**Calculated minimum direct gap, mean nearest-neighbour distance and ionisation energy for films with (111) faces**

The table below lists the minimum direct gap, mean nearest-neighbour distance and ionisation energy of 8 films with (111) faces, all calculated with LDA in Quantum ESPRESSO.

```
crystal        crystal structure                    film  minimum direct gap (eV)  mean nearest-neighbour distance (Å)  ionisation energy (eV)
CaF2(111)               fluorite                   9.2 Å                    7.078                                2.294                    8.42
PbF2(111)               fluorite                  17.0 Å                    4.157                                2.454                    6.67
Cs2TeCl6(111)              Fm-3m                   5.8 Å                    2.812                                2.742                    6.22
Ag6SO2(111)                    –   8 Å, S at the surface                    1.013                                2.069                    5.61
Ag6SeO2(111)                   –  8 Å, Se at the surface                    1.092                                2.093                    5.47
Ag2O(111)                      –   8 Å, O at the surface                    0.658                                2.021                    5.41
Cu2O(111)                  Pn-3m                   9.7 Å                    0.631                                1.806                    5.12
K2Se(111)           antifluorite                   8.6 Å                    2.136                                3.215                    3.61
```

K2Se(111) has the largest mean nearest-neighbour distance in the table at 3.215 Å, while Cu2O(111) has the smallest at 1.806 Å. As a rough rule in this table, the minimum direct gap is larger for crystals whose mean nearest-neighbour distance is larger, although not every pair follows it. This does not hold for K2Se(111) and CaF2(111): the mean nearest-neighbour distance of K2Se(111) is larger (3.215 Å compared with 2.294 Å), but its minimum direct gap is smaller, 2.136 eV against 7.078 eV.